We calculate the distance to the site's neighbours, change in volume per atom and substitution energy of 10 gallium-doped crystals that contain carbon with MACE-MPA-0, using MACE 0.3.16, and collect the values in the table below.

```
crystal,crystal structure,defect,mean distance to neighbours (Å),change in volume (%),substitution energy (eV)
SiGe6C,P3m1,"Ga-doped, cell of 32 atoms",2.404,-0.27,0.1
Si2GeSnC2,P3m1,"Ga-doped, cell of 54 atoms",2.453,-0.99,-0.1
Si4Ge3C,R3m,"Ga-doped, +3% biaxial strain in the (111) plane, cell of 32 atoms",2.103,0.74,-0.1
CaZnC2O6,R-3,"Ga-doped, cell of 40 atoms",1.777,3.87,1.8
NbSiC2,P6_3mc,"Ga-doped, cell of 32 atoms",2.073,0.30,1.1
Y3TlC,Pm-3m,"Ga-doped, cell of 40 atoms",3.427,-0.54,0.0
Nb2AlC,P6_3/mmc,"Ga-doped, cell of 32 atoms",3.001,-0.11,0.1
ZrSiC2,P3m1,"Ga-doped, cell of 32 atoms",2.148,1.28,0.9
Si2SnC3,Cm,"Ga-doped, cell of 24 atoms",2.070,1.15,0.9
TaC,rock salt,"Ga-doped, cell of 54 atoms",2.237,0.06,3.8
```

Ga-doped CaZnC2O6 has the largest change in volume per atom in the table, 3.87 %, and Ga-doped Si2GeSnC2 has the smallest, -0.99 %. The distance to the site's neighbours and the change in volume per atom largely run against each other: a larger distance to the site's neighbours usually comes with a smaller change in volume per atom. An exception is Ga-doped ZrSiC2: its distance to the site's neighbours of 2.148 Å is larger than that of Ga-doped NbSiC2 (2.073 Å), while its change in volume per atom of 1.28 % is larger than that of Ga-doped NbSiC2 (0.30 %).